A table of density of states near the Fermi level and outward shift of the neighbours for point defects in crystals that contain strontium

Below are 12 point defects in crystals that contain strontium. For each one the table gives the density of states near the Fermi level and outward shift of the neighbours, as calculated with PBEsol in GPAW 26.7.0.

```
crystal     crystal structure                               defect  DOS within 0.4 eV of the Fermi level (states/eV per atom)  mean outward shift of neighbours (Å)
Sr2AsH                 P4/mmm          H vacancy, cell of 31 atoms                                                      0.138                                 0.085
SrHfB2C2                P-3m1         Sr vacancy, cell of 23 atoms                                                      0.232                                -0.001
SrZrAs2                  R-3m  Zr-on-Sr antisite, cell of 28 atoms                                                      0.255                                -0.173
SrSnP                  P4/nmm          P vacancy, cell of 23 atoms                                                      0.256                                -0.172
SrCuP                P6_3/mmc          P vacancy, cell of 23 atoms                                                      0.261                                 0.245
SrPtGe3                  I4mm         Pt vacancy, cell of 24 atoms                                                      0.337                                -0.110
SrPt2             cubic Laves         Sr vacancy, cell of 23 atoms                                                      0.501                                -0.045
Sr2Al2GaGe               Pmm2         Ge vacancy, cell of 23 atoms                                                      0.516                                -0.118
SrGa2                  P6/mmm         Sr vacancy, cell of 23 atoms                                                      0.536                                -0.011
SrAlGa                  P-6m2         Sr vacancy, cell of 23 atoms                                                      0.571                                -0.011
SrTiCuH6                F-43m         Cu vacancy, cell of 35 atoms                                                      0.590                                 0.086
SrRh2             cubic Laves         Sr vacancy, cell of 23 atoms                                                      1.343                                -0.112
```

Knowing the outward shift of the neighbours of a crystal in this set tells you little about its density of states near the Fermi level.